## The density of states near the Fermi level and work function of films with (101) faces

The density of states near the Fermi level and work function of 6 films with (101) faces are shown below. They were computed with GPAW 26.7.0 with local orbitals at the PBE level.

| crystal | crystal structure | film | DOS within 0.2 eV of the Fermi level (states/eV per atom) | work function (eV) |
|---|---|---|---|---|
| PdPt(101) | P4/mmm | 4.6 Å | 2.2 | 5.46 |
| CoSn2(101) | I4/mcm | 6.2 Å | 0.8 | 4.15 |
| BaMn2P2(101) | I4/mmm | 7.3 Å | 0.8 | 3.87 |
| SrRh2Ge2(101) | I4/mmm | 3.9 Å | 0.8 | 4.45 |
| SiGePb4(101) | P4/mmm | 8.3 Å | 0.6 | 3.59 |
| NaBi(101) | P4/mmm | 8.5 Å | 0.4 | 3.61 |

The density of states near the Fermi level and the work function tend to rise together. A higher density of states near the Fermi level usually goes with a larger work function. Compare SiGePb4(101) and NaBi(101). The density of states near the Fermi level is 0.6 states/eV per atom for SiGePb4(101) and 0.4 states/eV per atom for NaBi(101). The work function is 3.59 eV for SiGePb4(101) and 3.61 eV for NaBi(101). So SiGePb4(101) has the higher density of states near the Fermi level but the smaller work function. The lowest density of states near the Fermi level is found for NaBi(101), with 0.4 states/eV per atom. The highest is found for PdPt(101), with 2.2 states/eV per atom.